## Crystals of three elements, calculated volume per atom and Fermi velocity

8 crystals of three elements. Columns: volume per atom and Fermi velocity. Values calculated with rev-vdW-DF2, run in Quantum ESPRESSO 7.5.

| crystal | structure | volume per atom (Å³) | mean Fermi velocity (×10⁵ m/s) |
|---|---|---|---|
| NbSiC2 | R3m | 12.7 | 2.968 |
| InAgSi | I4mm | 19.6 | 9.874 |
| MoTeSe | P3m1 | 23.0 | 2.888 |
| ZnCuO2 | P4mm | 12.1 | 5.369 |
| ZnGeS2 | P4mm | 20.9 | 5.002 |
| Ga2PN | P-3m1 | 13.4 | 8.800 |
| InCuSi | I4mm | 17.3 | 10.285 |
| InAuSi | I4mm | 20.0 | 9.505 |

Fermi velocity and volume per atom show no consistent trend here. Of all entries, InCuSi has the highest Fermi velocity and MoTeSe the lowest (10.285 ×10⁵ m/s and 2.888 ×10⁵ m/s). The 3 crystals that contain indium average 9.888 ×10⁵ m/s in Fermi velocity. The others average 5.005 ×10⁵ m/s. InCuSi 10.285 ×10⁵ m/s, InAgSi 9.874 ×10⁵ m/s, InAuSi 9.505 ×10⁵ m/s. Fermi velocity decreases with each step down the group.